VASP was used with r2SCAN to calculate the ionisation energy and electron affinity of the 6 films that contain molybdenum tabulated below. Structures were taken as relaxed with PBEsol prior to the calculations reported here.

| crystal | crystal structure | film | ionisation energy (eV) | electron affinity (eV) |
|---|---|---|---|---|
| CaMoO4(001) | – | 8 Å, O at the surface | 7.8 | 4.1 |
| MoSnO4(110) | I4_1md | 4.7 Å | 6.9 | 3.8 |
| Ca3Mo3S4O8(001) | – | 8 Å, S at the surface | 6.8 | 4.9 |
| TiMoN2O2(001) | C2/m | 18.9 Å | 6.6 | 5.0 |
| Ca3Mo3Se4O8(001) | – | 8 Å, Se at the surface | 6.0 | 4.8 |
| NaMoO2(11-20) | R-3m | 5.6 Å | 2.0 | 1.9 |

There is no discernible trend connecting electron affinity with ionisation energy in this set. The values of electron affinity span from 1.9 eV (NaMoO2(11-20)) up to 5.0 eV (TiMoN2O2(001)). Averaged over the 3 entries that contain calcium, the electron affinity is 4.6 eV, compared with 3.6 eV for the rest.